# Elastic constant C13 and minimum optical phonon frequency of crystals of space group R3m

Collected below are 12 crystals of space group R3m and their elastic constant C13 and minimum optical phonon frequency, each value the result of a SevenNet-0+D3(BJ) calculation in SevenNet.

<table>
<tr><th>crystal</th><th>C13 (GPa)</th><th>min. optical phonon at Γ (cm⁻¹)</th></tr>
<tr><td>SiPbAs2</td><td>26.74</td><td>14</td></tr>
<tr><td>ScSb3Te3Se3</td><td>31.61</td><td>15</td></tr>
<tr><td>BiSb3Te3Se3</td><td>34.46</td><td>15</td></tr>
<tr><td>Bi3SbS6</td><td>24.98</td><td>16</td></tr>
<tr><td>Mg2Zn3Cd2Te7</td><td>31.95</td><td>16</td></tr>
<tr><td>Mg2Zn3Cd2Se7</td><td>38.77</td><td>21</td></tr>
<tr><td>Mg2Zn3Cd2S7</td><td>44.14</td><td>28</td></tr>
<tr><td>InSbTe2S</td><td>32.31</td><td>34</td></tr>
<tr><td>Sb2Te2S</td><td>28.66</td><td>39</td></tr>
<tr><td>AlInO3</td><td>55.91</td><td>42</td></tr>
<tr><td>ZnGaTlO4</td><td>124.38</td><td>70</td></tr>
<tr><td>ZnGeN2</td><td>95.17</td><td>127</td></tr>
</table>

ZnGeN2 tops the list for minimum optical phonon frequency with 127 cm⁻¹, while SiPbAs2 comes last with 14 cm⁻¹. By and large, the higher the elastic constant C13, the higher the minimum optical phonon frequency.

BiSb3Te3Se3 and Sb2Te2S go against this tendency. BiSb3Te3Se3 has the higher elastic constant C13 (34.46 GPa against 28.66 GPa), yet its minimum optical phonon frequency is lower than that of Sb2Te2S: 15 cm⁻¹ compared with 39 cm⁻¹. Along Mg2Zn3Cd2S7 28 cm⁻¹, Mg2Zn3Cd2Se7 21 cm⁻¹, Mg2Zn3Cd2Te7 16 cm⁻¹, with a single element moving down its group, the minimum optical phonon frequency goes down without a break.